# Results for crystals of space group P2/c that contain oxygen: lattice parameter c, band gap, lattice parameter b and maximum zone-centre phonon frequency without LO shift

The table covers 13 crystals of space group P2/c that contain oxygen. Their lattice parameter c, band gap, lattice parameter b and maximum zone-centre phonon frequency without LO shift were obtained from calculations with r2SCAN in the unnamed code.

| crystal | c (Å) | band gap (eV) | b (Å) | max. phonon at Γ, no LO shift (cm⁻¹) |
|---|---|---|---|---|
| ZnSnO3 | 5.429 | 0.00 | 5.22 | 685.35 |
| NbBiO4 | 5.379 | 2.55 | 5.64 | 741.30 |
| LaTaO4 | 5.480 | 4.44 | 5.72 | 793.07 |
| ZrHfO4 | 6.016 | 4.72 | 5.66 | 797.63 |
| YNbO4 | 5.313 | 3.88 | 5.43 | 805.04 |
| NbInO4 | 5.154 | 3.77 | 5.80 | 807.13 |
| GdTaO4 | 5.356 | 4.49 | 5.51 | 807.64 |
| ZrTiO4 | 5.772 | 3.25 | 5.51 | 813.92 |
| YTaO4 | 5.305 | 4.59 | 5.46 | 815.43 |
| TaInO4 | 5.168 | 4.26 | 5.80 | 820.41 |
| ScNbO4 | 5.093 | 4.00 | 5.69 | 820.63 |
| ScTaO4 | 5.111 | 4.66 | 5.69 | 830.87 |
| MgWO4 | 4.923 | 3.80 | 5.69 | 921.22 |

The highest maximum zone-centre phonon frequency without LO shift belongs to MgWO4 and the lowest maximum zone-centre phonon frequency without LO shift to ZnSnO3. Where the lattice parameter c is larger, the maximum zone-centre phonon frequency without LO shift is usually lower. The trend does not hold for ZrHfO4 compared with ZnSnO3. With a lattice parameter c of 6.016 Å against 5.429 Å, ZrHfO4 still has the higher maximum zone-centre phonon frequency without LO shift, 797.63 cm⁻¹ against 685.35 cm⁻¹.